Computed volume per atom and formation energy of crystals that contain mercury

For 15 crystals that contain mercury, the table gives volume per atom and formation energy. The values come from PBE calculations run in VASP.

| crystal | volume per atom (Å³) | formation energy (eV/atom) |
|---|---|---|
| Hg4Te3Se (Cm) | 35.38 | -0.16 |
| CdHgAsI (R3m) | 35.33 | -0.21 |
| Mg2HgTe3 (Imm2) | 35.21 | -0.63 |
| Cd2Hg2Te3Se (Pmm2) | 34.94 | -0.32 |
| BeHg2Te3 (Imm2) | 31.41 | -0.19 |
| Na2Hg (I4/mcm) | 30.35 | -0.19 |
| Zn4Hg4Te4SeS3 (Pm) | 28.55 | -0.31 |
| Ag2Hg2BrCl3 (Pmm2) | 27.44 | -0.37 |
| CdHg3S4 (P3m1) | 26.81 | -0.25 |
| AlGaHg2S4 (I-4) | 25.02 | -0.38 |
| Zn7HgS8 (Pm) | 20.97 | -0.70 |
| AgHg (CsCl type) | 20.54 | 0.08 |
| FeNi2Hg3 (Fd-3m) | 16.52 | 0.18 |
| Mg16Fe12Hg (Cm) | 16.50 | 0.18 |
| ZrHgN2 (R-3m) | 13.79 | -0.29 |

The volume per atom and the formation energy of these crystals vary independently, as far as the table shows. The largest volume per atom in the table belongs to Hg4Te3Se, at 35.38 Å³, and the smallest to ZrHgN2, at 13.79 Å³.